Listed below are 11 crystals that contain antimony together with their volume per atom and density. These quantities were computed with PBE+D3, and the calculations were run in CP2K 2026.2.

| crystal | volume per atom (Å³) | density (g/cm³) |
|---|---|---|
| Cs2LiSbCl6 (P4/mmm) | 31.167 | 3.24 |
| Al2SbAs2P (Cm) | 25.453 | 3.88 |
| BaCa2Sb2 (Cmc2_1) | 36.392 | 4.21 |
| Sb4S3O3 (C2) | 22.523 | 4.65 |
| Al2Ga3Sb3As2 (R3m) | 26.988 | 4.79 |
| AlBSb2 (P3m1) | 23.899 | 4.89 |
| AlGaInSb3 (Imm2) | 31.697 | 5.04 |
| Ga2In2SbAs2P (C2) | 26.845 | 5.19 |
| Ga3Sb2As (Imm2) | 27.483 | 5.31 |
| In3Sb2As (Imm2) | 33.564 | 5.47 |
| InBi2SbS6 (Cm) | 24.996 | 5.63 |

The volume per atom does not follow the density in any recognizable way across the crystals listed. Density is obtained as the ratio of the mean atomic mass to the volume per atom. When these are expressed in u and Å³ respectively, the quotient multiplied by 1.6605 yields g/cm³.